# Point defects in crystals that contain carbon, with calculated distance to the site's neighbours and substitution energy

Values of distance to the site's neighbours and substitution energy for 11 point defects in crystals that contain carbon. They were calculated in UPET 0.3.1 with PET-OMat-S.

| crystal | crystal structure | defect | mean distance to neighbours (Å) | substitution energy (eV) |
|---|---|---|---|---|
| Ti6CN5 | Cmmm | Pb-doped, cell of 24 atoms | 2.359 | 8.833 |
| HfSiC2 | R3m | Bi-doped, +2.25% biaxial strain in the (0001) plane, cell of 28 atoms | 2.280 | 3.526 |
| W2C | P-31m | Cr-doped, cell of 27 atoms | 2.027 | -0.079 |
| Ti5C2N3 | C2/m | V-doped, cell of 30 atoms | 2.134 | 1.110 |
| W2Si3C5 | R3m | In-doped, cell of 40 atoms | 2.170 | 3.116 |
| Si3C | P-4m2 | P-doped, +1.2% biaxial strain in the (001) plane, cell of 32 atoms | 2.266 | -0.785 |
| TaNbC2 | R-3m | W-doped, cell of 32 atoms | 2.223 | 1.764 |
| TiNb3Al2C2 | P3m1 | B-doped, cell of 32 atoms | 2.199 | 0.928 |
| Hf7TiC4N4 | Pmm2 | Zr-doped, cell of 32 atoms | 2.298 | 0.131 |
| Hf2CS | R-3m | P-doped, cell of 28 atoms | 2.644 | 0.618 |
| Si2GeC | P-4m2 | P-doped, cell of 32 atoms | 2.272 | -0.649 |

Distance to the site's neighbours ranges from 2.027 Å for Cr-doped W2C to 2.644 Å for P-doped Hf2CS. In this table, substitution energy and distance to the site's neighbours show no clear relation. Crystals that contain hafnium number 3. On average their distance to the site's neighbours is 2.407 Å. For the remaining crystals it is 2.206 Å. The defects are neutral. Their energies are for atoms exchanged with the pure elements.